Here are the calculated density of states near the Fermi level and work function of 16 films that contain nickel. Method: PBEsol, run in VASP. All crystal structures had been relaxed with PBE before these calculations.

| crystal | crystal structure | film | DOS within 0.2 eV of the Fermi level (states/eV per atom) | work function (eV) |
|---|---|---|---|---|
| Ni2SiGe(010) | Pmc2_1 | 5.8 Å | 0.648 | 4.4 |
| NiGe(010) | Pmmn | 10.1 Å | 0.412 | 4.7 |
| NiRu(101) | P4/mmm | 6.4 Å | 1.567 | 5.2 |
| Ni2AuIr(110) | Pmmm | 4.3 Å | 1.482 | 5.3 |
| Ni2AsI(11-20) | P-6m2 | 7.5 Å | 0.636 | 4.7 |
| NiRh2(001) | – | 12 Å, Ni at the surface | 1.687 | 4.8 |
| NiBi2(001) | C2/m | 16.4 Å | 0.538 | 4.1 |
| NiPd2IrGe2(001) | P-4m2 | 6.4 Å | 0.713 | 4.7 |
| NiMo(001) | P4/nmm | 10.9 Å | 1.591 | 4.3 |
| ZrNiGe2(100) | Pmn2_1 | 7.9 Å | 0.536 | 4.2 |
| NiB(001) | Cmcm | 7.5 Å | 0.372 | 5.2 |
| CoNiGe2(010) | Pmc2_1 | 5.9 Å | 0.468 | 4.4 |
| HfGaNi2As(100) | I4mm | 7.6 Å | 0.691 | 4.0 |
| LiNiO2(001) | I4_1/amd | 4.2 Å | 0.697 | 5.5 |
| ZrHfNiP(010) | P2_1/m | 3.6 Å | 1.170 | 3.6 |
| CoNiAs2(11-20) | P-3m1 | 3.6 Å | 0.506 | 4.8 |

In work function, ZrHfNiP(010) sits at the bottom with 3.6 eV. LiNiO2(001) sits at the top with 5.5 eV. We see no clear link between the density of states near the Fermi level and the work function here. Compare HfGaNi2As(100) and LiNiO2(001). Their density of states near the Fermi level is almost the same, 0.691 states/eV per atom and 0.697 states/eV per atom, but the work function differs: 4.0 eV against 5.5 eV.